This table contains ionisation energy, minimum direct gap and surface energy of 10 films that contain gallium, computed at the r2SCAN level with the unnamed code.

| crystal | crystal structure | film | ionisation energy (eV) | minimum direct gap (eV) | surface energy (J/m²) |
|---|---|---|---|---|---|
| GaIn4Sb5(100) | I-4m2 | 7.0 Å | 4.8 | 0.5 | 0.5 |
| GaInSb2(11-20) | R3m | 9.1 Å | 4.8 | 1.1 | 0.5 |
| Al3Ga3Sb2As4(010) | Cm | 12.5 Å | 4.9 | 1.1 | 0.8 |
| Ga2InAs2P(11-20) | P3m1 | 10.3 Å | 5.2 | 1.4 | 0.6 |
| Al4GaAs5(010) | Cm | 6.0 Å | 5.6 | 0.9 | 0.9 |
| GaAg2BS4(100) | I-4 | 13.7 Å | 5.9 | 1.7 | 0.7 |
| AlGa4P5(100) | Imm2 | 3.9 Å | 5.9 | 2.3 | 0.7 |
| Al5GaN6(10-10) | P31m | 9.4 Å | 6.0 | 3.4 | 2.5 |
| LuGaO3(001) | C2/m | 11.9 Å | 6.7 | 2.2 | 1.8 |
| GaBiTeO6(11-20) | P312 | 10.4 Å | 7.3 | 2.7 | 1.2 |

Crystals with a larger minimum direct gap mostly have a higher ionisation energy as well. Not all crystals follow this pattern. For GaInSb2(11-20), the minimum direct gap is 1.1 eV and thus larger than the 0.9 eV of Al4GaAs5(010), while the ionisation energy of GaInSb2(11-20) (4.8 eV) is lower than that of Al4GaAs5(010) (5.6 eV). Among the listed crystals, 3 contain antimony. Their mean ionisation energy is 4.8 eV, compared with 6.1 eV for the rest.